Calculated mean nearest-neighbour distance and band gap for crystals that contain scandium

Here are mean nearest-neighbour distance and band gap for 17 crystals that contain scandium. Every value was calculated with LDA, using VASP 6.6.1.

| crystal | mean nearest-neighbour distance (Å) | band gap (eV) |
|---|---|---|
| ScAl3O6 (R3) | 1.87 | 5.13 |
| Sc3GaO6 (R3) | 1.99 | 4.30 |
| LaScAl2O6 (R32) | 1.94 | 3.75 |
| La2ScNbO7 (Ama2) | 2.05 | 3.31 |
| ScAl3N4 (P-43m) | 1.92 | 3.17 |
| Sc3BN4 (P3m1) | 1.87 | 2.14 |
| Sc2AlGa3N6 (C2/m) | 2.07 | 2.00 |
| YSc2InN4 (Pmmm) | 2.27 | 0.50 |
| La2Sc2InN5 (C2/m) | 2.29 | 0.26 |
| Sc2AlN3 (C2/m) | 2.10 | 0.15 |
| ScP (rock salt) | 2.60 | 0.00 |
| Sc2Ru2AsP (P-6) | 2.53 | 0.00 |
| Sc2ZrAs2Se2 (Pmmm) | 2.65 | 0.00 |
| ScAl3C3 (P6_3/mmc) | 2.05 | 0.00 |
| Sc2BN3 (P-3m1) | 2.05 | 0.00 |
| YScN2 (I4_1/amd) | 2.25 | 0.00 |
| ScTaV2Re2 (Imm2) | 2.67 | 0.00 |

There is a tendency for band gap and mean nearest-neighbour distance to move in opposite directions: where the band gap is larger, the mean nearest-neighbour distance is usually smaller. Compare YSc2InN4 with ScAl3C3: YSc2InN4 has the larger band gap, 0.50 eV against 0.00 eV, while its mean nearest-neighbour distance of 2.27 Å is larger than the 2.05 Å of ScAl3C3.